## The formation energy, Fermi velocity and density of states near the Fermi level of crystals that contain antimony

In the table, 7 crystals that contain antimony appear with their formation energy, Fermi velocity and density of states near the Fermi level. Each value was calculated with rev-vdW-DF2 in VASP.

| crystal | structure | formation energy (eV/atom) | mean Fermi velocity (×10⁵ m/s) | DOS within 0.2 eV of the Fermi level (states/eV per atom) |
|---|---|---|---|---|
| VGe2Sb | R3m | 0.196 | 2.4 | 0.821 |
| GaSb | rock salt | 0.037 | 11.4 | 0.587 |
| GaSb | P4/nmm | 0.128 | 8.6 | 0.494 |
| CdSnBiSb | Pmm2 | 0.048 | 6.9 | 0.460 |
| ZnNiSb | half-Heusler | -0.220 | 8.2 | 0.390 |
| CdSiSb2 | R3m | 0.217 | 4.3 | 0.350 |
| BSbN2 | R3m | 0.251 | 4.8 | 0.240 |

At one end of the range stood GaSb (rock salt), with a Fermi velocity of 11.4 ×10⁵ m/s, the highest Fermi velocity in the table. At the other end stood VGe2Sb, with 2.4 ×10⁵ m/s. Crystals with a higher formation energy mostly had a lower Fermi velocity, though the tendency was not strict. For BSbN2 compared with VGe2Sb, the tendency was reversed. The formation energy was 0.251 eV/atom against 0.196 eV/atom, while the Fermi velocity was 4.8 ×10⁵ m/s against 2.4 ×10⁵ m/s, so BSbN2 had the higher formation energy and still the higher Fermi velocity.